This record gives calculated band gaps for 7 crystals that contain strontium. The calculations were run in VASP with HSE03. The structures were not relaxed in these runs. They had been relaxed earlier with r2SCAN. Unlike the other columns, the mean atomic mass came directly from the composition.

| crystal | structure | band gap (eV) | mean atomic mass (u) |
|---|---|---|---|
| Sr2PdSe3 | Immm | 0.000 | 86.4 |
| SrSe | rock salt | 2.875 | 83.3 |
| BaSrPt2O6 | P-6m2 | 3.092 | 71.1 |
| Sr2TaRuO6 | P4/mmm | 0.000 | 55.3 |
| Sr2PdO3 | Immm | 1.735 | 54.9 |
| Sr2ZrTiO6 | P4/mmm | 3.563 | 41.0 |
| Sr2ZrTiO6 | I4/m | 3.862 | 41.0 |

Crystals with a larger band gap generally had a lower mean atomic mass. SrSe and Sr2TaRuO6 went against this trend. SrSe had the larger band gap of the two (2.875 eV against 0.000 eV), yet its mean atomic mass was higher: 83.3 u against 55.3 u.